## Table of band gap and mean nearest-neighbour distance for crystals of three elements

Below are 15 crystals of three elements with their band gap and mean nearest-neighbour distance. The values come from calculations with WC, run in GPAW 26.7.0.

| crystal | structure | band gap (eV) | mean nearest-neighbour distance (Å) |
|---|---|---|---|
| RbMnBi | P4/nmm | 0.0 | 3.11 |
| Rb3BrO | Pm-3m | 0.5 | 2.96 |
| Li2CuBi | Heusler | 0.0 | 2.79 |
| CaIn2As2 | P6_3/mmc | 0.0 | 2.75 |
| Al2RhIr | P4/mmm | 0.0 | 2.59 |
| Na2PtSi2 | P-3m1 | 0.0 | 2.54 |
| Mo6As5P | P-62m | 0.0 | 2.50 |
| Sc3C2Br | P-3m1 | 0.4 | 2.36 |
| Zn2SeS | P-4m2 | 1.5 | 2.36 |
| LaLuO3 | P3m1 | 4.0 | 2.27 |
| ZnCuN | half-Heusler | 0.0 | 2.19 |
| LaScO3 | P3m1 | 3.5 | 2.18 |
| Al3InN4 | Pmmm | 2.5 | 2.06 |
| ZnSnO3 | R-3 | 1.5 | 2.03 |
| Li8HfO6 | R-3 | 5.3 | 1.95 |

The mean nearest-neighbour distance ranges from 1.95 Å for Li8HfO6 to 3.11 Å for RbMnBi. Crystals with a larger mean nearest-neighbour distance mostly have a smaller band gap. Compare Rb3BrO and Mo6As5P. Rb3BrO has a larger mean nearest-neighbour distance, 2.96 Å against 2.50 Å. Yet its band gap is larger, 0.5 eV against 0.0 eV. For ZnCuN, the mean nearest-neighbour distance is 2.19 Å and the band gap is 0.0 eV. For LaScO3, they are 2.18 Å and 3.5 eV. So the mean nearest-neighbour distance matches closely, but the band gap clearly differs.